This table gives the elastic constant C44 and birefringence for 12 crystals that contain lutetium. The values come from calculations with PBE, done in VASP.

<table>
<tr><th>crystal</th><th>C44 (GPa)</th><th>birefringence, extraordinary less ordinary index</th></tr>
<tr><td>LaLuGa2O6 (P4/mmm)</td><td>78.33</td><td>0.0022</td></tr>
<tr><td>Lu2ZnS4 (spinel)</td><td>37.38</td><td>0.0000</td></tr>
<tr><td>LuYO3 (R3c)</td><td>71.09</td><td>−0.0572</td></tr>
<tr><td>KLuS2 (R-3m)</td><td>26.93</td><td>−0.2936</td></tr>
<tr><td>LuYO3 (P3m1)</td><td>80.25</td><td>−0.0439</td></tr>
<tr><td>LuNbSi2O8 (I-4m2)</td><td>90.12</td><td>0.0910</td></tr>
<tr><td>Lu2AlGaO6 (R3)</td><td>75.51</td><td>−0.0420</td></tr>
<tr><td>NaLuO2 (I4_1/amd)</td><td>71.91</td><td>0.0157</td></tr>
<tr><td>Ba2LuNbO6 (Fm-3m)</td><td>79.38</td><td>0.0000</td></tr>
<tr><td>LuSc2AlO6 (R3)</td><td>83.36</td><td>−0.0721</td></tr>
<tr><td>LuGaO3 (R3c)</td><td>58.52</td><td>−0.0390</td></tr>
<tr><td>LuScAl2O6 (P-3m1)</td><td>132.25</td><td>−0.0655</td></tr>
</table>

Knowing the elastic constant C44 of a crystal here says little about its birefringence. The elastic constant C44 ranges from 26.93 GPa for KLuS2 to 132.25 GPa for LuScAl2O6. The elastic constant C44 averages 97.04 GPa over the 3 crystals that contain aluminium. Over the rest it averages 65.99 GPa.